The table below lists the minimum direct gap, electron affinity and ionisation energy I have calculated so far for 7 films that contain magnesium, using revPBE in SIESTA 5.4.2. All structures were relaxed beforehand with PBEsol, and I kept them fixed for the calculations reported here.

| crystal | crystal structure | film | minimum direct gap (eV) | electron affinity (eV) | ionisation energy (eV) |
|---|---|---|---|---|---|
| Mg2SiSnN4(100) | I-4 | 11.8 Å | 0.232 | 4.6 | 4.851 |
| MgSnAs2(11-20) | R3m | 4.3 Å | 1.400 | 3.9 | 5.280 |
| MgGeO3(100) | C2/m | 6.2 Å | 3.845 | 3.9 | 7.630 |
| Mg6Te5Se(10-10) | P-3m1 | 3.6 Å | 0.602 | 3.6 | 4.233 |
| MgSiO3(001) | C2/m | 22.1 Å | 2.897 | 2.9 | 5.775 |
| Mg2CdO3(100) | C2/m | 19.8 Å | 2.224 | 2.5 | 4.416 |
| La2MgTiO6(010) | P2_1/c | 5.6 Å | 3.482 | 1.6 | 4.961 |

Broadly, a crystal with a higher ionisation energy also has a larger minimum direct gap in these results. I note an exception in Mg2SiSnN4(100) compared with Mg6Te5Se(10-10): its ionisation energy is higher (4.851 eV versus 4.233 eV), while its minimum direct gap is smaller (0.232 eV versus 0.602 eV). MgGeO3(100) comes out with the highest ionisation energy in the table, 7.630 eV, while the lowest ionisation energy, 4.233 eV, belongs to Mg6Te5Se(10-10).